**Crystals that contain selenium: computed density, shear modulus and volume per atom**

We calculated density, shear modulus and volume per atom for 8 crystals that contain selenium with rVV10 in the unnamed code, and the results are collected in the table below. The mean atomic mass column is worked out from the formula and is not an output of the calculations.

```
crystal           mean atomic mass (u)  density (g/cm³)  shear modulus (GPa)  volume per atom (Å³)
H3Se2C4NO (P-1)                   21.7            2.775                 5.81                 13.00
GePb3Se4 (C2/m)                  126.3            6.770                13.20                 30.97
Ag2WSe4 (I-42m)                  102.2            6.193                13.32                 27.41
Ge2SeS (P1)                       64.1            4.493                16.31                 23.68
ScSbTe2Se (R3m)                  100.2            5.489                19.47                 30.31
PtSnSe2S2 (C2/m)                  89.3            6.231                21.19                 23.80
Sb2Se2S (R-3m)                    86.7            5.310                23.30                 27.12
Cd2SeS (P4/mmm)                   84.0            6.175                30.92                 22.58
```

There is no obvious pattern connecting shear modulus with volume per atom in the table. Averaged over the 4 crystals that contain sulfur, the shear modulus is 22.93 GPa. The others average 12.95 GPa.